## Table of volume per atom and density for crystals that contain bismuth

For 6 crystals that contain bismuth, we calculated the volume per atom and density with r2SCAN-L, using VASP 6.6.1, and gathered the results in the table. Unlike the other properties, the mean atomic mass needs no calculation beyond simple arithmetic, since it comes straight from the formula.

```
crystal,structure,mean atomic mass (u),volume per atom (Å³),density (g/cm³)
AuBi,NiAs type,203.0,26.2,12.856
In4BiSb3,I4mm,129.2,30.3,7.082
Bi2TeO2,I4/mmm,115.5,20.5,9.369
ScBiS2,C2/c,79.5,24.7,5.346
Sc2BiSbS4,C2,68.6,24.2,4.709
Li3BiO4,I-42m,36.7,11.8,5.158
```

In4BiSb3 has the largest volume per atom in the table, at 30.3 Å³, and Li3BiO4 the smallest, at 11.8 Å³. A larger volume per atom mostly comes with a higher mean atomic mass. Compare In4BiSb3 with AuBi. In4BiSb3 has a larger volume per atom, 30.3 Å³ against 26.2 Å³, and still its mean atomic mass, at 129.2 u, is lower than that of AuBi, at 203.0 u.